# Table of minimum direct gap and ionisation energy for films that contain tin

Below you'll find 8 films that contain tin with their minimum direct gap and ionisation energy. These are calculated values. The method was WC, run in SIESTA 5.4.2.

| crystal | crystal structure | film | minimum direct gap (eV) | ionisation energy (eV) |
|---|---|---|---|---|
| GeSnO4(100) | Cmmm | 9.7 Å | 0.327 | 7.662 |
| SnSiO4(010) | Cmmm | 6.4 Å | 1.382 | 7.638 |
| SnO2(001) | rutile | 8.0 Å | 0.280 | 6.382 |
| SnS(110) | Pnma | 3.8 Å | 1.007 | 5.083 |
| Sr2SnO4(110) | Cmce | 13.0 Å | 2.235 | 5.020 |
| Si3Sn(100) | Pmn2_1 | 4.0 Å, H-capped | 1.971 | 5.005 |
| SiGe2Sn(11-20) | R3m | 4.1 Å, H-capped | 2.075 | 4.964 |
| Mg3ZnSn2O6(100) | – | 13 Å, Sn at the surface | 2.223 | 4.789 |

Crystals with a larger minimum direct gap mostly have a lower ionisation energy. It is a tendency, not a strict rule. Sr2SnO4(110) is one case that doesn't fit. Its minimum direct gap of 2.235 eV is larger than the 2.075 eV of SiGe2Sn(11-20). Its ionisation energy of 5.020 eV is higher than the 4.964 eV of SiGe2Sn(11-20).